# Calculated band gap and ionisation energy for films with (11-20) faces

For 14 films with (11-20) faces I calculated the band gap and ionisation energy with HSE06@PBE, using GPAW 26.7.0, and collected the results in the table below. Before these calculations, the structures had been relaxed with a different method, LDA.

| crystal | crystal structure | film | band gap (eV) | ionisation energy (eV) |
|---|---|---|---|---|
| SrHfN2(11-20) | R-3m | 9.9 Å | 1.713 | 3.3 |
| Ba2PCl(11-20) | R-3m | 9.1 Å | 1.836 | 3.4 |
| Al2Ga2In2As5P(11-20) | – | 8 Å, P at the surface | 1.737 | 5.5 |
| GaBP2(11-20) | R3m | 7.0 Å | 1.446 | 5.8 |
| GaP(11-20) | wurtzite | 7.6 Å | 2.440 | 6.0 |
| K2ICl(11-20) | R-3m | 6.8 Å | 4.569 | 6.0 |
| MgCdTe2(11-20) | P3m1 | 6.8 Å | 2.990 | 6.0 |
| LiBSe2(11-20) | P3m1 | 3.5 Å | 3.338 | 6.2 |
| ZnCdSe2(11-20) | R3m | 8.1 Å | 2.552 | 6.3 |
| Na2BrCl(11-20) | R-3m | 4.0 Å | 5.331 | 7.1 |
| CaHfO2F2(11-20) | R3m | 7.3 Å | 6.239 | 7.2 |
| BN(11-20) | wurtzite | 6.4 Å | 5.034 | 7.3 |
| AlGaO3(11-20) | R3c | 4.9 Å | 3.841 | 8.1 |
| LiNbO3(11-20) | R3c | 10.1 Å | 5.080 | 8.1 |

On the whole, ionisation energy and band gap rise together here. Where the ionisation energy is higher, the band gap is usually larger as well. AlGaO3(11-20) and Na2BrCl(11-20) go against the trend. The ionisation energy is higher for AlGaO3(11-20) (8.1 eV versus 7.1 eV), but the band gap of AlGaO3(11-20) (3.841 eV) is smaller than that of Na2BrCl(11-20) (5.331 eV). Averaged over the 4 crystals that contain phosphorus, the band gap comes to 1.865 eV, compared with 4.069 eV for the remaining ones.